Properties of crystals of the WC type that contain gold: density and lattice parameter a

Listed here are 6 crystals of the WC type that contain gold with their density and lattice parameter a. The values were calculated with MACE-MPA-0, using MACE 0.3.16. Mean atomic masses are derived from the formulae, not from the calculations.

```
crystal,density (g/cm³),mean atomic mass (u),a (Å)
AuPt,19.4,196,2.82
InAu,11.1,156,3.82
AgAu,14.1,152,2.93
CuAu,14.0,130,2.86
NiAu,14.3,128,2.80
TiAu,11.8,122,2.95
```

On the whole, the density is lower where the lattice parameter a is larger. Compared with NiAu, AuPt has the larger lattice parameter a (2.82 Å against 2.80 Å) and yet the higher density (19.4 g/cm³ against 14.3 g/cm³).

The lattice parameter a is largest for InAu and smallest for NiAu, the two values being 3.82 Å and 2.80 Å. With a lattice parameter a of 2.82 Å, AuPt nearly matches CuAu (2.86 Å). Its density of 19.4 g/cm³, however, is clearly different from the 14.0 g/cm³ of CuAu.